Here we collect minimum direct gap and elastic constant C12 of 10 crystals with the cubic perovskite structure, each value calculated with PBEsol using ABINIT.

| crystal | minimum direct gap (eV) | C12 (GPa) |
|---|---|---|
| HfPbO3 | 2.396 | 94 |
| ZrSnO3 | 1.701 | 92 |
| KMgF3 | 7.399 | 39 |
| CsHgF3 | 2.632 | 38 |
| NaMgF3 | 6.417 | 35 |
| LiMgF3 | 6.359 | 31 |
| BaLiCl3 | 4.189 | 22 |
| KSnF3 | 1.505 | 21 |
| CsPbF3 | 2.626 | 20 |
| CsSrF3 | 6.285 | 18 |

Among these crystals, HfPbO3 shows the highest elastic constant C12 (94 GPa), while CsSrF3 shows the lowest (18 GPa). Comparing the elastic constant C12 with the minimum direct gap across the table reveals no clear pattern. The elastic constant C12 climbs steadily down the group: LiMgF3 31 GPa, NaMgF3 35 GPa, KMgF3 39 GPa. Only one element differs between neighbours. We split the table: 7 crystals contain fluorine and average 29 GPa for the elastic constant C12, the remaining ones 69 GPa.